Using MACE 0.3.16 with MACE-MPA-0, I calculated the mean nearest-neighbour distance, Debye temperature and minimum optical phonon frequency of 20 crystals of three elements, and these are the values.

| crystal | mean nearest-neighbour distance (Å) | elastic Debye temperature (K) | min. optical phonon at Γ (cm⁻¹) |
|---|---|---|---|
| Nb2CuRu (P4/mmm) | 2.75 | 307.5 | 67 |
| Mn2Ni3Cu3 (P-4m2) | 2.57 | 426.6 | 126 |
| Al3NiAg (R3m) | 2.64 | 327.9 | 68 |
| In2Ni3Bi2 (C2/m) | 2.66 | 202.1 | 54 |
| Mg3B2Se6 (Pnnm) | 2.17 | 276.5 | 48 |
| Ta2Co3Si4 (P-3m1) | 2.34 | 373.6 | 78 |
| Nb3W2Mo (P3m1) | 2.79 | 335.5 | 136 |
| MgAs2O6 (P-42_1m) | 1.81 | 624.7 | 114 |
| FeSeS (Pmn2_1) | 2.27 | 521.6 | 132 |
| Ni7PtSi8 (Cm) | 2.30 | 459.9 | 76 |
| MnMoN2 (P-6m2) | 2.10 | 721.1 | 184 |
| Ta2AsP (P-6m2) | 2.55 | 399.6 | 96 |
| Fe2CoCu (Cmmm) | 2.52 | 402.2 | 114 |
| Ti3NbCo8 (R3m) | 2.49 | 421.3 | 63 |
| Ni2CuSn (Ama2) | 2.56 | 332.7 | 82 |
| Al4GaP5 (I-4m2) | 2.38 | 490.0 | 88 |
| Mg3HgO4 (Cm) | 2.02 | 352.7 | 31 |
| Mg5Te4S (R3m) | 2.71 | 209.2 | 26 |
| CoCu2Ag (P6/mmm) | 2.54 | 283.0 | -71 |
| ZrHgS3 (R-3c) | 2.52 | 248.8 | -37 |

- As a tendency, I see a higher Debye temperature in the crystals whose minimum optical phonon frequency is higher.
- Compared with Ni7PtSi8, Nb3W2Mo has a higher minimum optical phonon frequency (136 cm⁻¹ against 76 cm⁻¹) and still a Debye temperature that is lower (335.5 K against 459.9 K).
- MnMoN2 has the highest Debye temperature in the table (721.1 K), and In2Ni3Bi2 has the lowest Debye temperature (202.1 K).

A reminder on reading the table: I write imaginary phonon frequencies with a minus sign, and a structure with any of them is not stable in this form.